## Point defects in crystals that contain lead: defect formation energy and gap between filled and empty levels

The table below lists the defect formation energy and gap between filled and empty levels of 7 point defects in crystals that contain lead, calculated with rev-vdW-DF2 in Quantum ESPRESSO.

\begin{tabular}{lrrrr}
\hline
crystal & crystal structure & defect & defect formation energy (eV) & gap between filled and empty levels (eV) \\
\hline
CdPbSeS & R3m & S-on-Se antisite, cell of 28 atoms & -0.25 & 0.773 \\
SnPbO2 & P4mm & Sn vacancy, cell of 31 atoms & 3.46 & 0.000 \\
MgPbO2 & P4mm & Pb vacancy (site 1 of 3), cell of 23 atoms & 3.54 & 0.000 \\
Pb2SeS & P4/nmm & Se-on-Pb antisite (next to 1 S and 5 Se), cell of 32 atoms & 2.22 & 0.222 \\
CdPbSe2 & P3m1 & Cd-on-Pb antisite (site 2 of 2), cell of 32 atoms & 0.44 & 0.804 \\
PbBr2 & P6\_3mc & Pb vacancy, cell of 23 atoms & 0.76 & 0.093 \\
PbBi2Te4 & R-3m & Bi vacancy, cell of 27 atoms & 2.46 & 0.000 \\
\hline
\end{tabular}

Taking only the 3 crystals that contain selenium gave a mean gap between filled and empty levels of 0.600 eV. The other crystals averaged 0.023 eV. There was a general trend in the table for the defect formation energy to be lower when the gap between filled and empty levels was larger. An exception to this was found in the Se-on-Pb antisite in Pb2SeS compared with the Pb vacancy in PbBr2: 0.222 eV against 0.093 eV for the gap between filled and empty levels, which is larger for the Se-on-Pb antisite in Pb2SeS, but 2.22 eV against 0.76 eV for the defect formation energy, which is higher for the Se-on-Pb antisite in Pb2SeS. All defects were treated as neutral. Their energies refer to atoms exchanged with the pure elements.